**Effective electron mass and formation energy of crystals that contain arsenic**

For 14 crystals that contain arsenic, the effective electron mass and formation energy given here were computed at the r2SCAN level using VASP. The mean atomic mass requires no calculation beyond the chemical formula of each crystal.

| crystal | structure | electron mass (mₑ) | mean atomic mass (u) | formation energy (eV/atom) |
|---|---|---|---|---|
| In3As2P | Imm2 | 0.03 | 87.5 | -0.38 |
| Ga3In4AsP6 | Cm | 0.08 | 66.4 | -0.41 |
| Lu2VAsS8 | I-4m2 | 0.81 | 61.0 | -1.14 |
| Al4AsP3 | R3m | 0.32 | 34.5 | -0.71 |
| Lu3AsSe3 | R3m | 0.55 | 119.5 | -1.70 |
| Mg4AsBr3Cl2 | P-62m | 0.29 | 48.3 | -1.54 |
| YAsO3 | R3m | 0.89 | 42.4 | -2.64 |
| Au3AsSe3 | R3c | 0.28 | 129.0 | -0.09 |
| AlGa3Sb2As2 | Pmm2 | 0.05 | 78.7 | -0.33 |
| SiSbAsO7 | P6_3 | 0.50 | 33.7 | -1.69 |
| Al2InB3SbAs5 | Cm | 0.13 | 58.1 | -0.01 |
| SrCa2AsBr3 | P4/mmm | 0.42 | 68.9 | -2.13 |
| Ag3AsSe4 | Pmn2_1 | 0.11 | 89.3 | -0.11 |
| Sr2CaAsBr3 | P4/mmm | 0.42 | 75.7 | -2.15 |

Crystals with a higher formation energy tend to have a smaller effective electron mass, although the trend is not without exceptions. A case that does not fit is the comparison of Al2InB3SbAs5 (formation energy -0.01 eV/atom, effective electron mass 0.13 mₑ) with In3As2P (formation energy -0.38 eV/atom, effective electron mass 0.03 mₑ), where the higher formation energy is accompanied by a larger effective electron mass.